## The formation energy and band gap of crystals of 5 elements

For 13 crystals of 5 elements, the formation energy and band gap come from calculations with PBEsol in VASP. The table collects them. The formula alone gives the mean atomic mass. No calculation was needed for it.

```
crystal,structure,formation energy (eV/atom),band gap (eV),mean atomic mass (u)
SrEuAgAuAs2,P3m1,-0.875,0.00,115.71
ZnCd2Hg3Te3S3,Cm,-0.285,0.00,114.25
CoNiCuAgSn4,Pm,-0.110,0.00,95.49
TaNb3Ge4Sb2As2,I4mm,-0.416,0.00,95.30
Zn2Cd2TeSeS2,P-42_1m,-0.564,0.79,78.28
BaZrHfSnO6,Fmm2,-3.003,2.97,62.17
AlGa3SbAsP2,Aem2,-0.315,0.44,61.85
Li2Ta3NbAg2O12,R3,-2.373,2.04,52.87
K2Ga2TeSO2,Pmm2,-1.120,0.00,51.16
RbK2Ta3B2O12,Amm2,-2.713,2.66,46.01
Sr2Ti2P2OF2,I4/mmm,-2.465,0.00,42.99
YScAlInN4,Pm,-1.162,0.96,41.46
Li4TaNb2BiO12,C2,-2.286,1.48,39.77
```

In general, a larger band gap goes with a lower formation energy. An exception to the trend: Zn2Cd2TeSeS2 has a larger band gap than Sr2Ti2P2OF2 (0.79 eV against 0.00 eV), but a higher formation energy (−0.564 eV/atom against −2.465 eV/atom). Likewise, AlGa3SbAsP2 and K2Ga2TeSO2 run against the tendency. For AlGa3SbAsP2, the band gap is 0.44 eV and the formation energy is −0.315 eV/atom. For K2Ga2TeSO2, the values are 0.00 eV and −1.120 eV/atom. So AlGa3SbAsP2 has the larger band gap but the higher formation energy. The 6 crystals that contain oxygen have a mean band gap of 1.53 eV. The others have a mean of 0.31 eV.